This table contains calculated values of the density, mean nearest-neighbour distance and minimum direct gap for 15 crystals that contain sulfur. The calculations were made with PBEsol in GPAW 26.7.0.

```
crystal             density (g/cm³)  mean nearest-neighbour distance (Å)  minimum direct gap (eV)
Fe2SbAsS2 (P-1)               6.859                                 2.26                    0.685
Pb6Te3Se2S (P3m1)             6.457                                 2.91                    0.891
AuSbSeS (R3m)                 6.360                                 2.42                    1.395
Pb2SeS (P-4m2)                5.929                                 2.86                    0.789
BaHfS3 (P4mm)                 5.623                                 2.67                    0.923
BaSnS3 (P6_3/mmc)             4.652                                 2.72                    0.411
Li3AuS2 (Ibam)                4.614                                 2.41                    1.867
BaSeS (Cc)                    4.529                                 2.58                    0.986
Zn2CdS3 (Cmc2_1)              4.504                                 2.35                    1.697
Mg2Zn4Se3S3 (P3m1)            4.074                                 2.39                    1.623
MgHfS3 (P4mm)                 3.998                                 2.43                    1.128
Cs2SiS4 (C2/m)                3.252                                 2.49                    2.583
Mg2SeS (R3m)                  2.728                                 2.48                    2.607
Mg6TeSeS4 (P3m1)              2.692                                 2.48                    1.131
CaS (P6_3/mmc)                2.184                                 2.75                    2.987
```

Fe2SbAsS2 has the highest density of the table, 6.859 g/cm³, and CaS the lowest, 2.184 g/cm³. Where the minimum direct gap is larger, the density is usually lower. An exception is Li3AuS2: its minimum direct gap is larger than that of MgHfS3 (1.867 eV against 1.128 eV), yet its density is higher (4.614 g/cm³ against 3.998 g/cm³).

Whether all of these crystals can be made is not shown by calculations of this kind. Some of them exist only on paper.